We calculate the elastic constant C33, band gap, bulk modulus and c-axis lattice thermal conductivity at 300 K of 6 crystals of four elements with PBEsol, using VASP 6.6.1, and collect the values in the table below.

| crystal | structure | C33 (GPa) | band gap (eV) | bulk modulus (GPa) | c-axis lattice thermal conductivity at 300 K (W/(m K)) |
|---|---|---|---|---|---|
| ScAl2InN4 | I-4 | 202.6 | 2.536 | 168.84 | 34 |
| YAl2GaN4 | P-42m | 221.6 | 1.819 | 165.27 | 31 |
| AlGa2As2P | I-4m2 | 117.2 | 1.271 | 75.16 | 27 |
| ScGaIn2N4 | R-3m | 383.1 | 1.152 | 196.14 | 3 |
| YSc2InN4 | R-3m | 368.8 | 0.640 | 191.40 | 7 |
| YScAlN3 | P3m1 | 428.9 | 0.224 | 202.89 | 8 |

YScAlN3 has the highest elastic constant C33 in the table, at 428.9 GPa, and AlGa2As2P the lowest, at 117.2 GPa. In general, the bulk modulus rises with the elastic constant C33, although not in every case. The tendency does not hold between YAl2GaN4 and ScAl2InN4: the elastic constant C33 is 221.6 GPa for YAl2GaN4 and 202.6 GPa for ScAl2InN4, but the bulk modulus is 165.27 GPa for YAl2GaN4 and 168.84 GPa for ScAl2InN4, so YAl2GaN4 has the lower bulk modulus. Averaged over the 3 crystals that contain yttrium, the elastic constant C33 is 339.8 GPa, compared with 234.3 GPa for the rest.

Some of the crystals here exist only on paper, and calculations like these do not tell which of them can be made.